Ionisation energy and minimum direct gap of films that contain indium

Each of the 9 films that contain indium in this table has its ionisation energy and minimum direct gap from an LAK calculation run in VASP 6.6.1. Before these calculations, the crystal structures were relaxed with PBEsol.

```
crystal            crystal structure    film  ionisation energy (eV)  minimum direct gap (eV)
GaInS2(100)                   Pmn2_1   5.7 Å                    5.92                      1.1
Ga3In2As3P2(010)                Imm2   4.1 Å                    5.14                      1.6
InAlN2(11-20)                    R3m   8.3 Å                    5.34                      1.3
Al2GaInP4(010)                    Cm   3.9 Å                    6.11                      2.7
YInN2(001)                  I4_1/amd  11.6 Å                    3.86                      0.7
CsInO2(11-20)               P6_3/mmc   6.8 Å                    4.40                      2.6
ScInN2(010)                     Pmmn   9.1 Å                    4.28                      2.4
GaIn4As2P3(11-20)                R3m   8.3 Å                    5.44                      1.7
GaInSb2(11-20)                  P3m1   8.9 Å                    4.88                      1.4
```

No clear link between ionisation energy and minimum direct gap emerges from these rows. Across the table, minimum direct gaps run from 0.7 eV for YInN2(001) to 2.7 eV for Al2GaInP4(010).